The table below lists the defect formation energy, outward shift of the neighbours and maximum shift of a host atom of 13 point defects in crystals that contain nitrogen, calculated with SevenNet-0 in SevenNet 0.13.0.

| crystal | crystal structure | defect | defect formation energy (eV) | mean outward shift of neighbours (Å) | max. shift of a host atom (Å) |
|---|---|---|---|---|---|
| ScAlN2 | Pmmm | N vacancy (next to 2 Al and 4 Sc), +1.6% biaxial strain in the (100) plane, cell of 63 atoms | 2.728 | 0.1 | 0.26 |
| AlIn5N6 | R3 | In vacancy (site 1 of 3), cell of 23 atoms | 5.611 | 0.3 | 0.71 |
| YSc2In3N6 | Cm | Sc vacancy (site 1 of 2), cell of 23 atoms | 6.954 | 0.2 | 0.18 |
| W6MoN7 | Cm | W vacancy (site 3 of 6), cell of 41 atoms | −0.480 | 0.1 | 0.14 |
| NaScNCl | R3m | N vacancy, cell of 51 atoms | 3.727 | 0.3 | 0.30 |
| Si3GeSn2N8 | Pm | Ge-on-Si antisite (site 3 of 3), cell of 28 atoms | 2.178 | 0.1 | 0.09 |
| Ta3Nb4VN8 | Cm | Nb vacancy (site 2 of 4), cell of 31 atoms | 2.034 | 0.1 | 0.14 |
| AlGa4InN6 | P3m1 | N vacancy (site 2 of 6), cell of 35 atoms | 4.005 | −0.1 | 0.12 |
| Nb3Mo5N8 | Pmm2 | Mo vacancy (site 4 of 4), cell of 31 atoms | 0.859 | 0.0 | 0.22 |
| Si5GeN8 | Pm | N vacancy (site 7 of 8), cell of 41 atoms | 5.614 | −0.1 | 0.13 |
| NbCr2MoN2 | P4mm | Nb-on-Cr antisite (site 2 of 2), cell of 24 atoms | 0.887 | 0.0 | 0.14 |
| WMo3N4 | P-3m1 | W vacancy, cell of 31 atoms | 0.565 | 0.0 | 0.12 |
| HfGe2N4 | R3m | Ge-on-Hf antisite (6-fold site), cell of 28 atoms | 3.863 | −0.1 | 0.12 |

Among these crystals, the largest maximum shift of a host atom belongs to the In vacancy in AlIn5N6, at 0.71 Å, and the smallest to the Ge-on-Si antisite in Si3GeSn2N8, at 0.09 Å. There is a tendency for the maximum shift of a host atom to be larger where the outward shift of the neighbours is larger.

One case against the tendency: the Ge-on-Si antisite in Si3GeSn2N8, with a larger outward shift of the neighbours than the N vacancy in Si5GeN8 (0.1 Å against −0.1 Å), has a maximum shift of a host atom of 0.09 Å, which is smaller than the 0.13 Å of the N vacancy in Si5GeN8. The W vacancy in W6MoN7 and the Mo vacancy in Nb3Mo5N8 also depart from the tendency. The outward shift of the neighbours of the W vacancy in W6MoN7 is larger (0.1 Å versus 0.0 Å), but its maximum shift of a host atom of 0.14 Å is smaller than the 0.22 Å of the Mo vacancy in Nb3Mo5N8. Taking only the 3 crystals that contain aluminium, the mean maximum shift of a host atom comes to 0.36 Å. The remaining crystals give 0.16 Å. Defect energies refer to neutral defects, with atoms exchanged with the pure elements.